For 13 crystals that contain indium, we calculated the minimum optical phonon frequency, bulk modulus and shear modulus with SevenNet-l3i5 in SevenNet, and the results are gathered in the table below. The mean atomic mass follows from the formula and does not depend on the calculations.

\begin{tabular}{lrrrr}
\hline
crystal & min. optical phonon at Γ (cm⁻¹) & mean atomic mass (u) & bulk modulus (GPa) & shear modulus (GPa) \\
\hline
In4SbAs2P (R3m) & 29.9 & 95 & 44 & 20 \\
AlGa2InSe6 (Cm) & 35.5 & 76 & 19 & 11 \\
Ga4InSb5 (Cm) & 38.6 & 100 & 27 & 16 \\
Zn2In2CdO6 (R3m) & 43.0 & 52 & 126 & 36 \\
In2AsP (Pm) & 45.1 & 84 & 52 & 27 \\
Ga3In2Sb5 (C2) & 48.4 & 105 & 31 & 16 \\
AlGaInAs3 (P3m1) & 49.0 & 73 & 57 & 27 \\
InCu7O4 (P2/m) & 49.0 & 52 & 64 & 9 \\
LaInAu2O4 (C2/m) & 58.6 & 89 & 99 & 21 \\
In2Ni3Bi2 (C2/m) & 63.9 & 118 & 89 & 25 \\
In2CO (R3m) & 80.1 & 64 & 99 & 43 \\
Y3Sc2InN6 (Cm) & 100.8 & 46 & 164 & 99 \\
Na2AlIn (F-43m) & 118.8 & 47 & 29 & 8 \\
\hline
\end{tabular}

There is a general tendency for the bulk modulus to be higher in crystals whose shear modulus is higher. An exception appears with In4SbAs2P and InCu7O4. The bulk modulus of In4SbAs2P is lower (44 GPa, against 64 GPa for InCu7O4), even though In4SbAs2P has the higher shear modulus (20 GPa, against 9 GPa). In2AsP and LaInAu2O4 form a further exception. The shear modulus of In2AsP is higher (27 GPa against 21 GPa for LaInAu2O4), while the bulk modulus of In2AsP is lower, with 52 GPa against 99 GPa. The shear modulus ranges from 8 GPa for Na2AlIn up to 99 GPa for Y3Sc2InN6.